Using PBEsol in VASP 6.6.1, we calculated the density, mean nearest-neighbour distance and net spin moment per atom of 15 crystals that contain nickel, and the results are collected in the table below. Mean atomic masses come straight from the formulae rather than from the calculations.

```
crystal      structure  mean atomic mass (u)  density (g/cm³)  mean nearest-neighbour distance (Å)  net moment per atom (μB)
Hf2CoNi3Si4      P-4m2                    70             8.89                                2.360                       0.0
Nb3NiSe6        P6_322                    81             7.18                                2.492                       0.1
LiNi3AgSnO8        R3m                    38             5.97                                1.945                       0.1
Fe2CoNiB4           Pm                    34             7.39                                1.950                       0.1
NiRh2Sn        Heusler                    96            11.17                                2.645                       0.2
Ni2ReSn        Heusler                   106            12.87                                2.606                       0.3
Ni2AgRh           P3m1                    82            10.53                                2.505                       0.5
MnCoNi2B2           Cm                    42             8.10                                2.086                       0.5
MnNi9Pt2         P-3m1                    81            11.80                                2.507                       0.8
Co2NiCuPt2      Pmn2_1                   105            14.21                                2.539                       0.8
Fe2Co2Ni7Cu      P-4m2                    59             9.22                                2.433                       1.0
Mn2Co3Ni3        P-4m2                    58             9.19                                2.438                       1.0
Mg3Mn2Ni        P4/mmm                    40             4.38                                2.703                       1.1
MnFe3Ni2Pt2       Amm2                    91            12.25                                2.538                       1.7
Fe3CoNi           Fmm2                    57             8.69                                2.411                       2.0
```

As a loose trend, the mean nearest-neighbour distance is larger in those crystals whose mean atomic mass is higher. The comparison of Nb3NiSe6 with Mg3Mn2Ni goes against the trend. With 81 u to 40 u, Nb3NiSe6 has the higher mean atomic mass, but with 2.492 Å to 2.703 Å, its mean nearest-neighbour distance is the smaller of the two. Mg3Mn2Ni has the largest mean nearest-neighbour distance in the table, 2.703 Å, and LiNi3AgSnO8 the smallest mean nearest-neighbour distance, 1.945 Å.